## Calculated maximum zone-centre phonon frequency without LO shift, density, minimum direct gap and minimum optical phonon frequency of crystals that contain magnesium

We calculate the maximum zone-centre phonon frequency without LO shift, density, minimum direct gap and minimum optical phonon frequency of 8 crystals that contain magnesium with PBEsol, using the unnamed code, and collect the values in the table below.

```
crystal      structure  max. phonon at Γ, no LO shift (cm⁻¹)  density (g/cm³)  minimum direct gap (eV)  min. optical phonon at Γ (cm⁻¹)
CaMgBiF         P4/nmm                                   290              5.5                     0.82                             65.1
Mg3HgTe3S         Pmm2                                   338              4.6                     1.07                             24.2
Mg2Zn2CdSe5      I-4m2                                   330              4.6                     1.36                             40.4
Mg2AlAgS4        I-42m                                   430              3.0                     2.46                             60.2
Mg5SeS4           C2/m                                   313              3.0                     2.49                            108.4
MgPb2TeO6        Fm-3m                                   754              8.7                     2.59                           -117.3
MgTi2PbO6         Pmm2                                   771              5.5                     2.85                             73.2
MgF2            rutile                                   500              3.1                     6.89                             84.7
```

Where the minimum direct gap is larger, the maximum zone-centre phonon frequency without LO shift is mostly higher too. Mg5SeS4 and Mg3HgTe3S go against this tendency: Mg5SeS4 has the larger minimum direct gap (2.49 eV against 1.07 eV), yet its maximum zone-centre phonon frequency without LO shift is lower (313 cm⁻¹ against 338 cm⁻¹). MgF2 has the largest minimum direct gap in the table, 6.89 eV, and CaMgBiF has the smallest, 0.82 eV. We give imaginary frequencies with a negative sign in the table. A structure with such a frequency is not stable in the form shown.